# Table of volume per atom and density for crystals of space group R-3m

For 11 crystals of space group R-3m we calculated the volume per atom and density with PET-OMat-S in UPET, and the results are gathered in the table below.

| crystal | volume per atom (Å³) | density (g/cm³) |
|---|---|---|
| AlP | 21.467 | 2.24 |
| Mg6SbAs3 | 25.254 | 3.24 |
| Mg2TeS | 22.094 | 3.91 |
| Li2VCo3O8 | 9.446 | 4.64 |
| Sn2TeS | 28.678 | 5.75 |
| KBiO2 | 17.960 | 6.47 |
| CuSbTe2 | 25.952 | 7.05 |
| La2AlAg5 | 22.772 | 7.69 |
| Bi2SbCl | 29.508 | 8.09 |
| TiTaW2Mo4 | 16.090 | 12.65 |
| CrW4 | 15.350 | 17.03 |

Bi2SbCl shows the largest volume per atom in this set, 29.508 Å³, and Li2VCo3O8 the smallest, 9.446 Å³. We could not find any clear connection between the density and the volume per atom in these crystals.

To get the density, we divide the mean atomic mass by the volume per atom. If the mass is given in u and the volume in Å³, a factor of 1.6605 converts the result to g/cm³. Splitting the table helps here: the 3 crystals that contain antimony reach a mean volume per atom of 26.905 Å³, and the remaining ones 19.232 Å³.